Each row gives one of 11 films that contain aluminium, with the electron affinity and band gap calculated with LAK in VASP. The crystal structures were relaxed with r2SCAN beforehand.

```
crystal,crystal structure,film,electron affinity (eV),band gap (eV)
Al2Ga3InSb6(010),Cm,6.6 Å,4.527,0.3
Al4GeO8(001),C2/m,7.6 Å,4.198,2.7
Al2AsP(11-20),R3m,7.9 Å,4.018,1.9
TaAlO4(110),I4_1md,4.6 Å,3.982,4.4
AlGa2Sb2As(100),Imm2,8.6 Å,3.965,0.9
Al4GaSb5(100),Imm2,8.7 Å,3.880,1.1
AlIn2Sb3(11-20),P3m1,9.1 Å,3.725,1.1
AlSb(11-20),wurtzite,4.4 Å,3.647,1.8
AlInSbP(11-20),P3m1,4.2 Å,3.534,2.0
Sc4AlN5(010),Immm,8.9 Å,2.899,1.0
AlN(110),zinc blende,7.8 Å,2.804,2.9
```

- The electron affinity ranges from 2.804 eV for AlN(110) to 4.527 eV for Al2Ga3InSb6(010).
- The band gap does not follow the electron affinity in any clear way here.
- Crystals that contain gallium, 3 in number, average 4.124 eV in electron affinity. The remaining ones average 3.601 eV.